Change in volume per atom and distance to the site's neighbours for a set of point defects in crystals that contain tantalum

Each row gives the calculated change in volume per atom and distance to the site's neighbours of one of 8 point defects in crystals that contain tantalum (r2SCAN, the unnamed code).

```
crystal     crystal structure                      defect  change in volume (%)  mean distance to neighbours (Å)
Li5TaO5                  C2/m   W-doped, cell of 66 atoms                −0.251                           1.9723
LiTaO3                    R3c                    7.14% Te                 0.325                           2.0437
Ta2O5                    Pmmn                    6.25% Lu                 0.577                           2.1807
Ta4NbN5                 P-6m2                       20% C                 1.174                           2.2221
TaWO4                 P-42_1m   F-doped, cell of 24 atoms                 1.042                           2.2285
K3TaO8                  I-42m  Sr-doped, cell of 24 atoms                −0.941                           2.5245
Hf3TaNb2N6               P3m1                     16.7% S                 7.535                           2.5869
Ta15W                   Pm-3m   V-doped, cell of 32 atoms                −0.773                           2.8341
```

- The distance to the site's neighbours ranges from 1.9723 Å for W-doped Li5TaO5 to 2.8341 Å for V-doped Ta15W.
- The change in volume per atom does not follow the distance to the site's neighbours in any clear way here.
- For the 5 crystals that contain oxygen, the distance to the site's neighbours averages 2.1899 Å. For the others it averages 2.5477 Å.